**Calculated band gap and electron affinity for films that contain nitrogen**

In this section we look at 9 films that contain nitrogen, whose band gap and electron affinity were calculated with LDA in GPAW 26.7.0 and are given in the table below. Before these calculations were made, the crystal structures had been relaxed with a different method, PBEsol.

```
crystal              crystal structure                    film  band gap (eV)  electron affinity (eV)
Ge2N2O(010)                     Cmc2_1                  11.6 Å           1.90                   4.892
Al3B5Sb2N10(11-20)                   –  7 Å, Sb at the surface           1.89                   3.059
AlBAsN(010)                         Cm                   5.3 Å           1.26                   4.011
ScAlN2(010)                       Pmmn                   8.7 Å           1.01                   3.281
AlGaPN(11-20)                     P3m1                   5.3 Å           0.95                   4.663
InAlN2(110)                      I-42d                   8.3 Å           0.91                   4.662
Cd3Hg2Ge5N10(11-20)                  –  8 Å, Hg at the surface           0.33                   5.373
Al2GaP2N(100)                     Imm2                   5.4 Å           0.20                   5.081
B4PN3(11-20)                      P3m1                   4.0 Å           0.15                   5.051
```

- On the whole, crystals with a larger band gap tend to have a smaller electron affinity, although the trend is not without exceptions.
- The tendency does not hold for Ge2N2O(010) and ScAlN2(010). With a larger band gap (1.90 eV against 1.01 eV), Ge2N2O(010) still has a larger electron affinity (4.892 eV against 3.281 eV).
- With 1.90 eV and 1.89 eV, Ge2N2O(010) and Al3B5Sb2N10(11-20) hardly differ in band gap, and yet the electron affinity of Ge2N2O(010), 4.892 eV, is clearly distinct from that of Al3B5Sb2N10(11-20), 3.059 eV.